Computed shear modulus and maximum zone-centre phonon frequency without LO shift for crystals of space group P3m1 that contain tin

The table below gives the shear modulus and maximum zone-centre phonon frequency without LO shift for 11 crystals of space group P3m1 that contain tin, all of them calculated with PBE in the unnamed code. I note that such calculations cannot tell whether each of these crystals can actually be made, and some exist only as hypothetical structures.

```
crystal      shear modulus (GPa)  max. phonon at Γ, no LO shift (cm⁻¹)
CuAuSnBi                    19.2                                 176.7
Ge11Sn                      39.6                                 271.6
Mg4SiSn3As8                 17.2                                 402.6
Si3Ge3Sn2                   36.7                                 402.6
Si2SnPb5                    13.3                                 407.5
Si4GeSn                     49.0                                 457.5
Si5Sn                       48.2                                 476.6
Ge2Sn3C                     31.2                                 505.5
Si3Ge2SnC2                  56.3                                 714.9
Si3SnC2                     63.0                                 838.6
Si4SnC5                    150.0                                 903.7
```

In this set, the shear modulus is highest for Si4SnC5 and lowest for Si2SnPb5, at 150.0 GPa and 13.3 GPa respectively. The maximum zone-centre phonon frequency without LO shift and the shear modulus broadly go together in this table. A higher maximum zone-centre phonon frequency without LO shift usually comes with a higher shear modulus.

This does not hold for Si2SnPb5 and Ge11Sn. Although Si2SnPb5 has the higher maximum zone-centre phonon frequency without LO shift (407.5 cm⁻¹ against 271.6 cm⁻¹), its shear modulus (13.3 GPa) is lower than that of Ge11Sn (39.6 GPa). The comparison of Ge2Sn3C with Si4GeSn runs against the tendency too: the maximum zone-centre phonon frequency without LO shift is higher for Ge2Sn3C (505.5 cm⁻¹) than for Si4GeSn (457.5 cm⁻¹), but the shear modulus of Ge2Sn3C (31.2 GPa) is lower than the 49.0 GPa I calculate for Si4GeSn. Of the crystals in the table, 4 contain carbon. Their shear modulus averages 75.1 GPa, against 31.9 GPa for all others.